Below are the density, minimum direct gap and lattice parameter a for 13 crystals with the rock-salt structure. All values were calculated with optB88-vdW using CP2K.

| crystal | density (g/cm³) | minimum direct gap (eV) | a (Å) |
|---|---|---|---|
| CsH | 3.483 | 2.29 | 6.33 |
| SrSe | 4.480 | 2.75 | 6.27 |
| LiBr | 3.497 | 5.01 | 5.48 |
| BaO | 5.874 | 2.11 | 5.61 |
| YN | 5.795 | 0.63 | 4.90 |
| RbBr | 3.361 | 4.16 | 6.89 |
| BaSe | 4.820 | 2.35 | 6.68 |
| NaBr | 3.212 | 4.09 | 5.97 |
| NaH | 1.443 | 4.86 | 4.80 |
| KBr | 2.792 | 4.34 | 6.57 |
| CaSe | 3.801 | 2.97 | 5.93 |
| PbS | 7.082 | 0.59 | 6.08 |
| BaS | 4.261 | 2.27 | 6.42 |

A larger minimum direct gap mostly goes with a lower density in this table. Against this tendency, LiBr has a larger minimum direct gap than NaBr (5.01 eV against 4.09 eV) and still a higher density (3.497 g/cm³ against 3.212 g/cm³). PbS has the highest density in the table, 7.082 g/cm³, and NaH the lowest, 1.443 g/cm³.